Calculated gap between filled and empty levels and maximum atomic spin moment of point defects in crystals that contain yttrium

The gap between filled and empty levels and maximum atomic spin moment shown below were not measured but calculated, with r2SCAN in the unnamed plane-wave code, for 12 point defects in crystals that contain yttrium.

```
crystal    crystal structure                                                    defect  gap between filled and empty levels (eV)  max. spin moment of an atom (μB)
YSc2In2N5               C2/m  N vacancy (next to 3 In, 1 Sc and 2 Y), cell of 29 atoms                                       0.0                              0.06
YAlO3                   Pnma                              Al vacancy, cell of 39 atoms                                       0.0                              0.46
BaY2O4                spinel                          Y interstitial, cell of 29 atoms                                       0.0                              0.09
Y2Zr2O7                Fd-3m                               Y vacancy, cell of 43 atoms                                       0.0                              0.21
KYS2                    R-3m                                 P-doped, cell of 52 atoms                                       0.0                              0.45
Y2Sc2InN5                R3m                                Si-doped, cell of 30 atoms                                       0.0                              0.25
YTaO4                   C2/c                                Mg-doped, cell of 24 atoms                                       0.0                              0.16
YScSiO5                   C2                          Y interstitial, cell of 33 atoms                                       0.3                              0.38
Cs2YAgF6               Fm-3m                                Cd-doped, cell of 40 atoms                                       0.3                              0.23
YScSi2O7                  C2                                Ga-doped, cell of 33 atoms                                       0.5                              0.61
LuYTa2O8                  C2                   far pair of N dopants, cell of 24 atoms                                       0.6                              0.59
Y2O3                    Ia-3                  far pair of Au dopants, cell of 40 atoms                                       0.7                              0.87
```

Reading down the column, we find that the maximum atomic spin moment is largest for Y2O3 (far pair of Au dopants), at 0.87 μB, and smallest for the N vacancy in YSc2In2N5, at 0.06 μB. The gap between filled and empty levels and the maximum atomic spin moment generally go up together here: where the gap between filled and empty levels is larger, the maximum atomic spin moment is usually larger too. We should not expect the rule to hold for every pair. For Cd-doped Cs2YAgF6 and the Al vacancy in YAlO3, the gap between filled and empty levels values are 0.3 eV and 0.0 eV, so Cd-doped Cs2YAgF6 has the larger one, but the maximum atomic spin moment values are 0.23 μB and 0.46 μB, and the maximum atomic spin moment of Cd-doped Cs2YAgF6 is smaller.